Notes on crystals of space group I4/mmm that contain germanium: density of states near the Fermi level, density and lattice parameter a

Each row is one of 7 crystals of space group I4/mmm that contain germanium. The columns hold the density of states near the Fermi level, density and lattice parameter a. We calculated them in SIESTA 5.4.2 with AM05.

| crystal | DOS within 0.2 eV of the Fermi level (states/eV per atom) | density (g/cm³) | a (Å) |
|---|---|---|---|
| MoGe2 | 0.3 | 8.94 | 3.301 |
| SrAg2Ge2 | 0.3 | 7.03 | 4.436 |
| CaCo2Ge2 | 0.5 | 6.44 | 3.911 |
| CaPd2Ge2 | 0.5 | 7.11 | 4.296 |
| SrPd2Ge2 | 0.5 | 7.54 | 4.400 |
| SrNi2Ge2 | 0.6 | 6.69 | 4.140 |
| LaNi2Ge2 | 0.8 | 7.89 | 4.160 |

Knowing the density of states near the Fermi level of a crystal in this table does not tell you much about its lattice parameter a. The mean lattice parameter a is 4.325 Å for the 3 crystals that contain strontium. It is 3.917 Å for all the others.